### Point defects in crystals that contain sulfur and their calculated gap between filled and empty levels and maximum atomic spin moment

I ran r2SCAN calculations in VASP for 7 point defects in crystals that contain sulfur, and the table gives the resulting gap between filled and empty levels and maximum atomic spin moment. These values refer to structures relaxed beforehand with PBE.

```
crystal     crystal structure                                     defect  gap between filled and empty levels (eV)  max. spin moment of an atom (μB)
Cu2ZnSnS4                 I-4                 Nb-doped, cell of 32 atoms                                      0.00                              0.81
HfTiS4                     Pc  S vacancy (site 3 of 4), cell of 23 atoms                                      0.04                              0.69
Tl2SnAs2S6                P-3         S-on-Tl antisite, cell of 33 atoms                                      0.57                              0.31
S                      P3_221                  I-doped, cell of 27 atoms                                      0.76                              0.20
TaCu3S4                 P-43m         S-on-Cu antisite, cell of 32 atoms                                      0.11                              0.20
Sn2Se3S                     –          Ga-doped, sheet, cell of 36 atoms                                      0.00                              0.06
PbS                 rock salt                S vacancy, cell of 31 atoms                                      0.00                              0.00
```

In this set of crystals, the gap between filled and empty levels and the maximum atomic spin moment do not appear to be related in any clear way.